# Calculated density and volume per atom for crystals with the rock-salt structure

This table covers density and volume per atom for 17 crystals with the rock-salt structure. The numbers come from calculations. They were run in VASP with PBEsol+D4. The mean atomic mass is known from the formula alone. The calculations do not produce it.

```
crystal  density (g/cm³)  mean atomic mass (u)  volume per atom (Å³)
NaI                 3.88                  74.9                 32.04
YSb                 6.22                 105.3                 28.11
PbSe                8.56                 143.1                 27.75
HgTe               10.31                 164.1                 26.42
SnSe                6.39                  98.8                 25.67
InAs                7.12                  94.9                 22.13
CdSe                7.25                  95.7                 21.92
InP                 6.08                  72.9                 19.91
AgCl                6.05                  71.7                 19.67
SrO                 5.14                  51.8                 16.72
WGe                13.02                 128.2                 16.36
NbSi                6.15                  60.5                 16.34
LiCl                2.21                  21.2                 15.91
GaN                 7.53                  41.9                  9.23
MgO                 3.63                  20.2                  9.22
NiO                 7.19                  37.3                  8.62
LiH                 0.86                   4.0                  7.69
```

- The mean atomic mass and the density tend to rise together. A higher mean atomic mass usually comes with a higher density. Some crystals may not follow.
- NaI and NiO break this trend. NaI has the higher mean atomic mass of the two, 74.9 u against 37.3 u. Yet its density is lower: 3.88 g/cm³ against 7.19 g/cm³.
- NaI is the less dense crystal, although its atoms are heavier. The volume per atom settles it. It is 32.04 Å³ for NaI and 8.62 Å³ for NiO. Density equals mean atomic mass over volume per atom. The larger volume outweighs the larger mass.
- A further exception follows. For YSb, the mean atomic mass is 105.3 u. For GaN, it is 41.9 u. So YSb has the higher mean atomic mass. But the density of YSb is lower, at 6.22 g/cm³ against 7.53 g/cm³ for GaN.
- More room per atom explains why YSb is less dense than GaN. The volume per atom of YSb is 28.11 Å³. That of GaN is 9.23 Å³. This holds even though YSb has the heavier atoms. Density is mean atomic mass over volume per atom.
- The top value of the density belongs to WGe: 13.02 g/cm³. The bottom value belongs to LiH: 0.86 g/cm³.